Defect formation energy, maximum gap near the Fermi level and maximum shift of a host atom of point defects in crystals that contain arsenic: calculated values

For 10 point defects in crystals that contain arsenic, the defect formation energy, maximum gap near the Fermi level and maximum shift of a host atom were computed at the PBE level with VASP 6.6.1. The values are given in the table.

```
crystal      crystal structure                                                                      defect  defect formation energy (eV)  max. gap near the Fermi level (eV)  max. shift of a host atom (Å)
Al2In3As3P2                R3m                          Al-on-In antisite (next to 4 As), cell of 30 atoms                          -0.7                               0.401                            0.2
AlGa5As5P                   Pm                           Al-on-Ga antisite (site 2 of 5), cell of 24 atoms                          -0.3                               0.665                            0.0
Al4Ga3As7                  R3m                           Al-on-Ga antisite (site 1 of 3), cell of 42 atoms                          -0.3                               0.869                            0.0
AlIn2As2P                   Cm                  P-on-As antisite (next to 2 Al and 2 In), cell of 36 atoms                          -0.1                               0.469                            0.1
Al3Ga3As2P4               Pmm2                                            H interstitial, cell of 25 atoms                           1.7                               0.991                            0.5
AlAs                     I-4m2  Cu interstitial, +1.5% biaxial strain in the (001) plane, cell of 33 atoms                           1.9                               1.171                            0.1
Al2SbAs                    R3m                 Sb-on-Al antisite (next to 1 As and 3 Sb), cell of 28 atoms                           2.0                               0.420                            0.5
In2AsP                   P-4m2                                          In-on-P antisite, cell of 32 atoms                           2.2                               0.217                            0.3
Al2Ga2As3P                P3m1                                            P interstitial, cell of 33 atoms                           2.5                               0.260                            1.2
Al5GaInAs7                  Cm                                           As interstitial, cell of 29 atoms                           3.0                               0.257                            2.1
```

The defect formation energy tended to rise with the maximum shift of a host atom. One deviation concerned the Al-on-In antisite in Al2In3As3P2 and the Al-on-Ga antisite in AlGa5As5P. Although the Al-on-In antisite in Al2In3As3P2 had the larger maximum shift of a host atom, with 0.2 Å against 0.0 Å, its defect formation energy (-0.7 eV) was lower than that of the Al-on-Ga antisite in AlGa5As5P (-0.3 eV).

Neutral defects were assumed throughout. Atoms added or removed were exchanged with the pure elements when computing defect energies.